Below are 8 crystals of space group Cc with their density and mean nearest-neighbour distance, calculated with MACE-MPA-0+D3(BJ) using MACE. The mean atomic mass is set by the formula alone, not by the calculations.

```
crystal,mean atomic mass (u),density (g/cm³),mean nearest-neighbour distance (Å)
ZnSnSbP,84.2,5.33,2.4683
ZnSnAsP,72.5,5.05,2.4298
In3AsP2,80.2,4.98,2.5706
Ga3AsP2,57.7,4.54,2.3726
In2S3,65.2,4.33,2.4682
Ga2S3,47.1,3.60,2.2604
GaP3O9,23.6,3.22,1.5543
Al3AsP2,36.3,2.88,2.3696
```

Crystals with a higher mean atomic mass tend to have a larger mean nearest-neighbour distance as well. ZnSnSbP and In3AsP2 run the other way. The mean atomic mass of ZnSnSbP, at 84.2 u, is higher than the 80.2 u of In3AsP2, yet the mean nearest-neighbour distance of ZnSnSbP is smaller, at 2.4683 Å against 2.5706 Å.